Summary of lattice parameter a and density for crystals of space group Pm-3m that contain sulfur

The table below lists the lattice parameter a and density of 18 crystals of space group Pm-3m that contain sulfur. All values were calculated with SevenNet-0 in SevenNet 0.13.0.

\begin{tabular}{lrr}
\hline
crystal & a (Å) & density (g/cm³) \\
\hline
Lu3PbS4 & 5.564 & 8.3 \\
Lu3ZrS4 & 5.337 & 8.1 \\
LaLu3S4 & 5.516 & 7.8 \\
Lu3InS4 & 5.471 & 7.8 \\
Pb4Se3S & 6.168 & 7.8 \\
Lu3ScS4 & 5.349 & 7.6 \\
Pb4SeS3 & 6.062 & 7.5 \\
SnPb3S4 & 5.964 & 6.8 \\
Sn4Se3S & 6.008 & 5.7 \\
Sn3PbS4 & 5.885 & 5.6 \\
Sn4SeS3 & 5.905 & 5.2 \\
Y4PS3 & 5.572 & 4.6 \\
Y4P3S & 5.644 & 4.4 \\
MgZn3S4 & 5.145 & 4.3 \\
Ba3SiS & 5.882 & 3.9 \\
Mg3ZnS4 & 5.199 & 3.1 \\
Ca3SnS & 5.295 & 3.0 \\
Ca3ZnS4 & 5.598 & 3.0 \\
\hline
\end{tabular}

At the upper end of the lattice parameter a values is Pb4Se3S, with 6.168 Å. At the lower end is MgZn3S4, with 5.145 Å. There is no clear connection between the lattice parameter a and the density of these crystals.